Listed below are the electron affinity, minimum direct gap and ionisation energy of 8 films with (11-20) faces. All values were calculated with PBE+D3(BJ) using GPAW. Structures relaxed beforehand with LDA were used.

| crystal | crystal structure | film | electron affinity (eV) | minimum direct gap (eV) | ionisation energy (eV) |
|---|---|---|---|---|---|
| RbLiO(11-20) | P6_3/mmc | 5.1 Å | 1.46 | 1.277 | 2.610 |
| SrAgAs(11-20) | P6_3/mmc | 8.9 Å | 3.32 | 0.284 | 3.605 |
| SiGeSn2(11-20) | R3m | 8.4 Å, H-capped | 3.50 | 1.054 | 4.372 |
| GaAlP2(11-20) | P3m1 | 7.6 Å | 3.71 | 1.901 | 5.609 |
| GaInBiAs(11-20) | P3m1 | 8.7 Å | 3.77 | 0.783 | 4.555 |
| GaInAsP(11-20) | R3m | 8.1 Å | 3.89 | 1.401 | 5.101 |
| ZnCdSe2(11-20) | R3m | 8.1 Å | 3.96 | 1.690 | 5.650 |
| AlInAsP(11-20) | R3m | 8.1 Å | 4.05 | 1.649 | 5.344 |

The ionisation energy mostly increases along with the electron affinity. GaInAsP(11-20) does not follow this tendency. Compared with GaAlP2(11-20), it has the larger electron affinity (3.89 eV against 3.71 eV), but the lower ionisation energy (5.101 eV against 5.609 eV). An ionisation energy of 5.650 eV is calculated for ZnCdSe2(11-20), the highest value in the table. The lowest, 2.610 eV, belongs to RbLiO(11-20). The 3 crystals that contain phosphorus have a mean ionisation energy of 5.351 eV, the others one of 4.158 eV.